### Results for crystals that contain palladium: formation energy and mean nearest-neighbour distance

The table below lists the formation energy and mean nearest-neighbour distance of 14 crystals that contain palladium. All values were calculated with PBEsol in SIESTA.

```
crystal                formation energy (eV/atom)  mean nearest-neighbour distance (Å)
Li2PdO2 (Immm)                            −1.5061                                1.962
CdPdO2 (Pmna)                             −0.8126                                2.060
Na2PdF6 (Fm-3m)                           −2.0850                                2.098
K2PdF4 (P4/mmm)                           −2.2959                                2.190
TiPd2PtSi3Ge (Pm)                         −0.5288                                2.488
Pd3PtGe4 (Pm)                             −0.4729                                2.501
V2Pd (P4/nmm)                             −0.1961                                2.557
Ni2CuPdSn4 (P2/m)                         −0.1957                                2.579
Mg4Pd (Ccce)                              −0.1499                                2.647
HfAlPd2 (P4/mmm)                          −0.7974                                2.684
MnFePd6 (P4/mmm)                          −0.1646                                2.697
Lu2Pd2Si (P4/mbm)                         −0.7976                                2.713
InAuPd (half-Heusler)                     −0.0456                                2.714
PdTe (rock salt)                          −0.2447                                2.762
```

In most pairs of crystals, the one with the larger mean nearest-neighbour distance also has the higher formation energy. The mean nearest-neighbour distance of Lu2Pd2Si is larger than that of V2Pd, 2.713 Å compared with 2.557 Å, and still its formation energy is lower: −0.7976 eV/atom for Lu2Pd2Si, −0.1961 eV/atom for V2Pd. The largest mean nearest-neighbour distance in this set belongs to PdTe (2.762 Å) and the smallest to Li2PdO2 (1.962 Å).